For 11 films that contain phosphorus, the band gap and mean nearest-neighbour distance given here were obtained from LDA calculations carried out with the unnamed plane-wave code.

| crystal | crystal structure | film | band gap (eV) | mean nearest-neighbour distance (Å) |
|---|---|---|---|---|
| CaMn2AsP(11-20) | P3m1 | 7.5 Å | 0.00 | 2.3445 |
| Ta10Ge2As3P5(010) | – | 8 Å, Ge at the surface | 0.00 | 2.5031 |
| Ta2AsP(010) | Imm2 | 10.1 Å | 0.00 | 2.4949 |
| GaAlP2(11-20) | P3m1 | 9.6 Å | 1.59 | 2.3133 |
| BP(11-20) | wurtzite | 7.9 Å | 0.97 | 1.8893 |
| Al2Ga2As3P(11-20) | R3m | 9.8 Å | 0.70 | 2.3791 |
| Ta10Sb2As3P5(010) | – | 8 Å, Sb at the surface | 0.00 | 2.5258 |
| InCuPI(11-20) | R3m | 6.2 Å | 0.70 | 2.3524 |
| AlInP2(11-20) | R3m | 6.0 Å | 0.53 | 2.3908 |
| Ta10Bi2As3P5(010) | – | 8 Å, Bi at the surface | 0.00 | 2.5444 |
| Al2GaP3(11-20) | P3m1 | 5.8 Å | 0.36 | 2.3211 |

The band gap and the mean nearest-neighbour distance tend to move in opposite directions: where the band gap is larger, the mean nearest-neighbour distance is mostly smaller. This is not without exceptions. AlInP2(11-20), whose band gap of 0.53 eV is larger than that of CaMn2AsP(11-20) (0.00 eV), has a mean nearest-neighbour distance of 2.3908 Å, which is larger than the 2.3445 Å of CaMn2AsP(11-20). The mean nearest-neighbour distance is largest for Ta10Bi2As3P5(010), at 2.5444 Å, and smallest for BP(11-20), at 1.8893 Å.